The table lists 9 indium-doped crystals with their distance to the site's neighbours, change in volume per atom and density of states near the Fermi level. We calculated these values with r2SCAN+rVV10, using the unnamed code.

| crystal | crystal structure | defect | mean distance to neighbours (Å) | change in volume (%) | DOS within 0.4 eV of the Fermi level (states/eV per atom) |
|---|---|---|---|---|---|
| SnO | P4/nmm | In-doped, cell of 32 atoms | 2.3163 | -1.5 | 0.1 |
| TiAg | P4/nmm | In-doped, cell of 32 atoms | 2.9344 | 0.8 | 0.5 |
| Ti3TaSi3Ge | Pmm2 | In-doped, cell of 32 atoms | 2.8521 | 1.1 | 0.5 |
| MnAlGe | P4/nmm | In-doped, cell of 24 atoms | 2.7113 | 2.0 | 0.4 |
| MoP | WC type | In-doped, cell of 36 atoms | 2.5941 | 2.1 | 0.4 |
| CaNiGe | P4/nmm | In-doped, cell of 24 atoms | 2.6347 | 2.6 | 0.6 |
| LaNi2SiSn | I4mm | In-doped, cell of 25 atoms | 2.7171 | 2.6 | 0.6 |
| LuRu2Si2 | I4/mmm | In-doped, cell of 25 atoms | 2.5754 | 2.8 | 0.4 |
| V2AuPdS4 | P-3m1 | In-doped, cell of 32 atoms | 2.5101 | 6.7 | 0.3 |

The distance to the site's neighbours reaches its maximum of 2.9344 Å for In-doped TiAg. Its minimum, 2.3163 Å, belongs to In-doped SnO. In most cases, the crystals with a higher density of states near the Fermi level also have a larger distance to the site's neighbours. An exception appears for In-doped CaNiGe and In-doped TiAg. Their densities of states near the Fermi level are 0.6 states/eV per atom and 0.5 states/eV per atom, so the density of states near the Fermi level of In-doped CaNiGe is higher. Their distances to the site's neighbours are 2.6347 Å and 2.9344 Å, so the distance to the site's neighbours of In-doped CaNiGe is smaller.